## Outward shift of the neighbours and maximum shift of a host atom for phosphorus vacancies

VASP 6.6.1 calculations with PBE gave the outward shift of the neighbours and maximum shift of a host atom of the 12 phosphorus vacancies tabulated below.

\begin{tabular}{lrrrr}
\hline
crystal & crystal structure & defect & mean outward shift of neighbours (Å) & max. shift of a host atom (Å) \\
\hline
B6P & R-3m & P vacancy, cell of 27 atoms & 0.037 & 0.050 \\
TaNbP2 & Imm2 & P vacancy (next to 4 Nb and 2 Ta), cell of 35 atoms & 0.011 & 0.053 \\
Ga6AsP5 & P3m1 & P vacancy (site 2 of 5), cell of 35 atoms & -0.189 & 0.248 \\
InP & wurtzite & P vacancy, cell of 35 atoms & -0.154 & 0.350 \\
Al4AsP3 & R3m & P vacancy (site 2 of 3), cell of 31 atoms & -0.124 & 0.355 \\
Si3P4 & I-43d & P vacancy, cell of 27 atoms & -0.334 & 0.361 \\
Al3AsP2 & Cm & P vacancy (site 4 of 4), cell of 23 atoms & -0.122 & 0.399 \\
AlGa2P3 & P3m1 & P vacancy (next to 3 Al and 1 Ga), cell of 23 atoms & -0.136 & 0.444 \\
Ga5InP6 & Cm & P vacancy (site 3 of 6), cell of 23 atoms & -0.116 & 0.493 \\
Al2Ga2BP5 & R3m & P vacancy (next to 3 B and 1 Ga), cell of 29 atoms & 0.432 & 0.661 \\
AlIn5P6 & P3m1 & P vacancy (site 3 of 6), cell of 35 atoms & -0.068 & 0.706 \\
Al3In3Sb4P2 & P3m1 & P vacancy (next to 4 Al), cell of 35 atoms & -0.016 & 0.926 \\
\hline
\end{tabular}

The largest outward shift of the neighbours belongs to the P vacancy in Al2Ga2BP5 (0.432 Å), the smallest outward shift of the neighbours to the P vacancy in Si3P4 (-0.334 Å). The maximum shift of a host atom and the outward shift of the neighbours show no clear relation in this table.